The table gives the lattice parameter b, density and lattice parameter a calculated for 13 crystals of space group C222 that contain oxygen. The calculations were performed with MACE 0.3.16 at the MACE-MPA-0+D3(BJ) level.

| crystal | b (Å) | density (g/cm³) | a (Å) |
|---|---|---|---|
| Si2GeO6 | 9.06 | 2.83 | 5.142 |
| Y2TaNbO8 | 11.22 | 5.33 | 5.673 |
| TiSi2O6 | 9.48 | 2.35 | 5.163 |
| Hf2SnO6 | 10.49 | 4.32 | 6.196 |
| Hf3TiO8 | 10.33 | 7.33 | 5.583 |
| HfTi3O8 | 9.86 | 5.11 | 5.446 |
| ZrSi2O6 | 10.03 | 2.60 | 5.181 |
| GeC2O6 | 8.34 | 3.34 | 4.539 |
| ZrSi4GeO12 | 9.39 | 2.72 | 5.166 |
| Zr2HfTiO8 | 10.47 | 5.38 | 5.622 |
| HfSi2O6 | 9.87 | 3.61 | 5.184 |
| Zr2HfGeO8 | 10.41 | 5.75 | 5.573 |
| Ge2CO6 | 8.62 | 3.53 | 5.093 |

The lowest density is obtained for TiSi2O6, with 2.35 g/cm³, and the highest for Hf3TiO8, with 7.33 g/cm³. Crystals with a higher density tend to have a larger lattice parameter a as well. Contrary to this tendency, Zr2HfGeO8 has a higher density than Hf2SnO6 (5.75 g/cm³ against 4.32 g/cm³), while its lattice parameter a is smaller (5.573 Å against 6.196 Å). An additional counterexample is provided by Ge2CO6 relative to ZrSi2O6. The higher density is found for Ge2CO6 (3.53 g/cm³, as opposed to 2.60 g/cm³), while the lattice parameter a of Ge2CO6, at 5.093 Å, is smaller than that of ZrSi2O6 at 5.181 Å. The series TiSi2O6 2.35 g/cm³, ZrSi2O6 2.60 g/cm³, HfSi2O6 3.61 g/cm³ differs by a single element taken from successive rows of one group, and the density rises at every step. For the 5 crystals that contain silicon, the density averages 2.82 g/cm³, against 5.01 g/cm³ for all other entries.